**The formation energy and mean nearest-neighbour distance of crystals of space group C2, calculated**

The table gives formation energy and mean nearest-neighbour distance for 12 crystals of space group C2, calculated with PET-OMat-S+D3(BJ) in UPET 0.3.1. The mean atomic mass comes from the formula, not from the calculations.

```
crystal         mean atomic mass (u)  formation energy (eV/atom)  mean nearest-neighbour distance (Å)
Hf3Si3N8                        52.3                      −1.358                               1.7982
Li6HS2Cl                        14.2                      −1.232                               2.0827
Li6HS2I                         23.4                      −1.129                               2.1569
Li3AlGa2S6                      31.6                      −1.020                               2.3238
Cd6TeS5                         80.2                      −0.615                               2.5611
ZnCdP2S6                        43.2                      −0.516                               2.1541
AlGa2In2P5                      55.1                      −0.336                               2.4039
AlGa3Ag4Te4Se4                  93.4                      −0.318                               2.5372
ZnCdAs2S6                       52.0                      −0.299                               2.2701
Zn2BeHgTe4                     106.3                      −0.264                               2.5937
TeSe11                          83.0                      −0.001                               2.4551
AlGa3Bi2Sb2                    112.2                       0.029                               2.6865
```

At the top of the range in mean nearest-neighbour distance stands AlGa3Bi2Sb2, with 2.6865 Å. At the bottom stands Hf3Si3N8, with 1.7982 Å. The tendency is for the mean atomic mass to be higher in crystals whose mean nearest-neighbour distance is larger. One exception: Li6HS2I has a larger mean nearest-neighbour distance than Hf3Si3N8, 2.1569 Å against 1.7982 Å, but a lower mean atomic mass, 23.4 u against 52.3 u.